Consider the following 6 crystals that contain nitrogen. Their minimum direct gaps were calculated using PySCF at the PBEsol0 level, and the results are given in the table. Before these calculations were made, each structure was relaxed using r2SCAN. The mean atomic mass listed here is fixed by the formula and is not part of the computed data.

```
crystal,structure,minimum direct gap (eV),mean atomic mass (u)
NbN,I4_1md,1.8,53.5
GaN,wurtzite,3.6,41.9
Al3InP3N,Pmm2,2.3,37.8
RbN3,P4/mmm,5.7,31.9
ScN,P6_3/mmc,2.9,29.5
AlN,wurtzite,6.3,20.5
```

The minimum direct gap and the mean atomic mass broadly move in opposite directions: the crystals with a larger minimum direct gap are, for the most part, those with a lower mean atomic mass. Compare GaN with Al3InP3N. The minimum direct gap of GaN is larger (3.6 eV against 2.3 eV), while its mean atomic mass is higher (41.9 u against 37.8 u).